### Computed distance to the site's neighbours and substitution energy for a set of point defects in crystals that contain selenium

The table holds distance to the site's neighbours and substitution energy for 8 point defects in crystals that contain selenium. The values come from r2SCAN calculations run in VASP 6.6.1.

```
crystal     crystal structure                             defect  mean distance to neighbours (Å)  substitution energy (eV)
MgZnSe2                 I-42d         In-doped, cell of 32 atoms                             2.74                     2.636
Cd2TeSe                  P3m1         As-doped, cell of 36 atoms                             2.59                     1.976
Pb6Te5Se                P-3m1         Sb-doped, cell of 36 atoms                             3.06                     1.781
HgSe              zinc blende         Bi-doped, cell of 32 atoms                             2.80                     1.580
In2CuAsSe2              I-4m2         Sb-doped, cell of 30 atoms                             2.66                     1.538
Ge4Te3Se                   Pm         Br-doped, cell of 32 atoms                             2.99                     0.717
VCu3Se4                 P-43m         Ni-doped, cell of 32 atoms                             2.34                     0.337
TaSeS                       –  Br-doped, sheet, cell of 36 atoms                             2.76                    -0.459
```

Sorting by distance to the site's neighbours gives no recognisable order in substitution energy. Of all entries, In-doped MgZnSe2 has the highest substitution energy, at 2.636 eV, and Br-doped TaSeS the lowest, at -0.459 eV. Compare In-doped MgZnSe2 and Br-doped TaSeS: distance to the site's neighbours 2.74 Å and 2.76 Å, substitution energy 2.636 eV and -0.459 eV. Similar in one, clearly apart in the other.